# Formation energy, lattice parameter b and density of crystals of space group P-1 that contain sulfur

For 8 crystals of space group P-1 that contain sulfur, formation energy, lattice parameter b and density were calculated with MACE-MPA-0+D3(BJ) using MACE 0.3.16 and are tabulated below. The mean atomic mass requires no calculation, only the formula.

```
crystal      formation energy (eV/atom)  b (Å)  density (g/cm³)  mean atomic mass (u)
P2H2C9S2Cl2                        0.07   8.69            1.941                  18.1
NaLiY2S4                          -1.98   7.74            3.381                  42.0
MnReS4                            -0.62   6.36            5.839                  61.6
Hf4TiSnS12                        -1.43   6.75            5.474                  70.3
Sn3Se2S4                          -0.51   6.42            5.102                  71.4
HgSbS3                            -0.08   6.59            5.517                  83.7
In2SeS                            -0.55   5.99            5.673                  85.2
Re3S4Cl                           -0.69   6.42            7.486                  90.3
```

As the lattice parameter b rises, the density mostly falls. Compared with In2SeS, Re3S4Cl has the larger lattice parameter b (6.42 Å against 5.99 Å), yet its density of 7.486 g/cm³ is higher than the 5.673 g/cm³ of In2SeS. At 8.69 Å, the lattice parameter b of P2H2C9S2Cl2 is the largest lattice parameter b in the table. At 5.99 Å, that of In2SeS is the smallest lattice parameter b.